Electron affinity, ionisation energy, minimum direct gap and surface energy of films with (010) faces

The following table contains calculated values of the electron affinity, ionisation energy, minimum direct gap and surface energy for 10 films with (010) faces. The calculations were carried out in VASP with PBE.

| crystal | crystal structure | film | electron affinity (eV) | ionisation energy (eV) | minimum direct gap (eV) | surface energy (J/m²) |
|---|---|---|---|---|---|---|
| SiGeO4(010) | Cc | 13.3 Å | 5.5 | 6.79 | 1.326 | 1.5 |
| ScInS3(010) | Cm | 5.7 Å | 4.6 | 5.85 | 1.278 | 0.4 |
| In4As2PN(010) | Cm | 8.3 Å | 4.3 | 5.12 | 0.786 | 0.4 |
| Al3As2P(010) | Imm2 | 12.0 Å | 4.3 | 5.41 | 1.578 | 0.7 |
| Al2AsP(010) | Cm | 7.9 Å | 4.3 | 5.55 | 1.515 | 0.8 |
| TiZnO3(010) | Pna2_1 | 7.6 Å | 4.2 | 7.07 | 2.935 | 0.9 |
| Ga2S3(010) | Cc | 6.6 Å | 4.1 | 6.10 | 2.052 | 0.4 |
| GaAlN2(010) | Pmc2_1 | 11.0 Å | 3.6 | 5.74 | 2.215 | 1.6 |
| Sc3InN4(010) | C2/m | 6.5 Å | 3.2 | 4.18 | 0.998 | 2.1 |
| CaF2(010) | Pmc2_1 | 16.7 Å | 2.2 | 7.92 | 5.758 | 0.6 |

A higher ionisation energy tends to go with a larger minimum direct gap in this table. An exception is found in SiGeO4(010) and GaAlN2(010): SiGeO4(010) has the higher ionisation energy of the two (6.79 eV against 5.74 eV), yet its minimum direct gap is smaller than that of GaAlN2(010) (1.326 eV against 2.215 eV). The 3 crystals that contain indium have a mean minimum direct gap of 1.021 eV, the others one of 2.483 eV. Of the crystals listed, CaF2(010) has the largest minimum direct gap, at 5.758 eV, and In4As2PN(010) the smallest, at 0.786 eV.